**Results for crystals of space group R3m that contain sulfur: effective hole mass and effective electron mass**

For 10 crystals of space group R3m that contain sulfur, the effective hole mass and effective electron mass were computed at the r2SCAN level with VASP 6.6.1. The table gives the results.

\begin{tabular}{lrr}
\hline
crystal & hole mass (mₑ) & electron mass (mₑ) \\
\hline
Mg5Te4S & 0.54 & 0.28 \\
MgCdS2 & 0.52 & 0.22 \\
MgZnS2 & 0.51 & 0.22 \\
ZnS & 0.44 & 0.20 \\
Mg2Zn3TeS4 & 0.42 & 0.21 \\
ZnAlPS & 0.39 & 0.37 \\
Cd5Se2S3 & 0.36 & 0.13 \\
MgZn4Hg3S8 & 0.36 & 0.14 \\
MgHgS2 & 0.35 & 0.14 \\
Cd5Se4S & 0.26 & 0.10 \\
\hline
\end{tabular}

The table shows a tendency for the effective hole mass to rise along with the effective electron mass. Compare ZnAlPS and MgCdS2: the effective electron mass is 0.37 mₑ for ZnAlPS and 0.22 mₑ for MgCdS2, while the effective hole mass is 0.39 mₑ and 0.52 mₑ. Against the tendency, the effective hole mass of ZnAlPS is smaller. The effective electron mass spans from 0.10 mₑ for Cd5Se4S to 0.37 mₑ for ZnAlPS.